Here are 16 crystals of three elements with their band gap, shear modulus and elastic constant C12. None of these numbers were measured. They come from PBEsol calculations run in VASP 6.6.1.

| crystal | structure | band gap (eV) | shear modulus (GPa) | C12 (GPa) |
|---|---|---|---|---|
| LiBeSb | P4/nmm | 0.6 | 23 | 8 |
| KAuF4 | I4/mcm | 2.4 | 10 | 18 |
| CaPbTe2 | R-3m | 1.4 | 24 | 21 |
| Ga4InSb5 | I-4 | 0.0 | 28 | 30 |
| BaPdTe | I4_1md | 0.3 | 25 | 33 |
| Mg2TeS | I-42d | 2.4 | 14 | 41 |
| Sr6SnO8 | Fm-3m | 2.4 | 54 | 50 |
| AlGaSe3 | R3c | 0.2 | 32 | 63 |
| B4SbAs3 | P-43m | 0.9 | 113 | 70 |
| ThTeO | P4/nmm | 0.0 | 63 | 81 |
| ZrSO | P2_13 | 2.4 | 55 | 110 |
| TiNbSi | P-62m | 0.0 | 94 | 117 |
| MgTiO3 | R3c | 3.4 | 85 | 130 |
| WSi3C4 | P3m1 | 0.0 | 147 | 132 |
| LaPtSb | P-6m2 | 0.0 | 32 | 136 |
| Zr5SiN8 | F-43m | 0.6 | 88 | 159 |

There is a clear trend. A higher shear modulus tends to come with a higher elastic constant C12. A few crystals may break it. The tendency does not hold for B4SbAs3 and LaPtSb. With 113 GPa against 32 GPa, B4SbAs3 has the higher shear modulus, but with 70 GPa against 136 GPa, its elastic constant C12 is lower. WSi3C4 has the highest shear modulus in the table, at 147 GPa. KAuF4 has the lowest, at 10 GPa.